Calculated minimum direct gaps of crystals of space group Cmmm that contain oxygen

The following data cover 11 crystals of space group Cmmm that contain oxygen. Their minimum direct gaps were calculated with PBEsol, using SIESTA. The geometries were taken from an earlier relaxation with PBE. Mean atomic masses are taken from the formulae and do not come from the calculations.

| crystal | minimum direct gap (eV) | mean atomic mass (u) |
|---|---|---|
| TaAsO4 | 1.2 | 53.31 |
| La2ScAl3O9 | 2.5 | 36.51 |
| ZrSiO4 | 1.2 | 30.55 |
| SiGeO4 | 2.4 | 27.45 |
| Ba4Zr5PbO15 | 3.2 | 58.10 |
| HfSiO4 | 1.6 | 45.10 |
| Ba3Ti2SnO9 | 2.3 | 51.36 |
| ZrHfO4 | 3.4 | 55.62 |
| ZrGeO4 | 1.0 | 37.98 |
| Ba4SrZr5O15 | 3.2 | 53.32 |
| TiSiO4 | 0.9 | 23.32 |

Where the minimum direct gap is larger, the mean atomic mass is generally higher too. Compare La2ScAl3O9 with TaAsO4: the minimum direct gap is 2.5 eV for La2ScAl3O9 and 1.2 eV for TaAsO4, so larger for La2ScAl3O9, whereas the mean atomic mass of La2ScAl3O9, 36.51 u, is lower than that of TaAsO4, 53.31 u.

SiGeO4 and ZrGeO4 likewise break the trend. The minimum direct gap of SiGeO4 is larger, at 2.4 eV compared with 1.0 eV, whereas its mean atomic mass is lower: 27.45 u against 37.98 u for ZrGeO4. Going down the group, the minimum direct gap increases steadily: TiSiO4 0.9 eV, ZrSiO4 1.2 eV, HfSiO4 1.6 eV.